We calculated the gap between filled and empty levels and maximum atomic spin moment of 7 point defects in crystals that contain oxygen with DD-PBE0 in the unnamed code and give the results in the table. These values rest on structures relaxed earlier with HSE06.

| crystal | crystal structure | defect | gap between filled and empty levels (eV) | max. spin moment of an atom (μB) |
|---|---|---|---|---|
| Nb2O5 | C2/c | H-doped, cell of 28 atoms | 1.375 | 0.4 |
| TiBi2O5 | Cmc2_1 | P-doped, cell of 32 atoms | 1.915 | 0.5 |
| Y2O3 | P-3m1 | P-doped, cell of 45 atoms | 1.940 | 0.6 |
| Al4Bi2O9 | Pbam | Ti-doped, cell of 30 atoms | 3.373 | 0.7 |
| Ba2LaTaO6 | R-3 | N-doped, cell of 30 atoms | 2.585 | 0.7 |
| HfSiO4 | I4_1/amd | Ru-doped, cell of 48 atoms | 3.014 | 1.1 |
| SnO2 | P4_2/mnm | Ru-doped, cell of 24 atoms | 3.166 | 1.4 |

Of the crystals in the table, Ru-doped SnO2 has the largest maximum atomic spin moment, 1.4 μB, and H-doped Nb2O5 the smallest, 0.4 μB. Sorting by maximum atomic spin moment roughly sorts by gap between filled and empty levels as well, in the same direction. Compare Ru-doped HfSiO4 and Ti-doped Al4Bi2O9: the maximum atomic spin moment is 1.1 μB for Ru-doped HfSiO4 and 0.7 μB for Ti-doped Al4Bi2O9, while the gap between filled and empty levels is 3.014 eV and 3.373 eV. So here the larger maximum atomic spin moment goes with the smaller gap between filled and empty levels.